For 7 sheets that contain chlorine, the table gives the electron affinity, effective hole mass, effective electron mass and mean nearest-neighbour distance obtained from PBE+D3(BJ) calculations in GPAW.

| crystal | form | electron affinity (eV) | hole mass (mₑ) | electron mass (mₑ) | mean nearest-neighbour distance (Å) |
|---|---|---|---|---|---|
| ZrTiN2Cl2 | single layer | 5.466 | 0.3 | 0.33 | 2.2305 |
| ZrHfN2Cl2 | single layer | 4.537 | 5.7 | 0.61 | 2.3235 |
| GaTeCl | single layer | 4.241 | 0.3 | 0.31 | 2.3619 |
| CuTe2Cl | single layer | 4.158 | 0.8 | 1.57 | 2.4341 |
| Ga2Te2ICl | 4 layers | 4.126 | 0.4 | 0.31 | 2.4847 |
| Cd2I3Cl | single layer | 4.033 | 0.6 | 0.47 | 2.8762 |
| CdCl2 | single layer | 3.996 | 1.1 | 0.47 | 2.6517 |

Where the mean nearest-neighbour distance is larger, the electron affinity is usually smaller. Compare Cd2I3Cl and CdCl2. Although the mean nearest-neighbour distance of Cd2I3Cl is larger (2.8762 Å against 2.6517 Å), its electron affinity (4.033 eV) is larger than the 3.996 eV of CdCl2. Of all entries, ZrTiN2Cl2 shows the largest electron affinity and CdCl2 the smallest, with 5.466 eV and 3.996 eV respectively.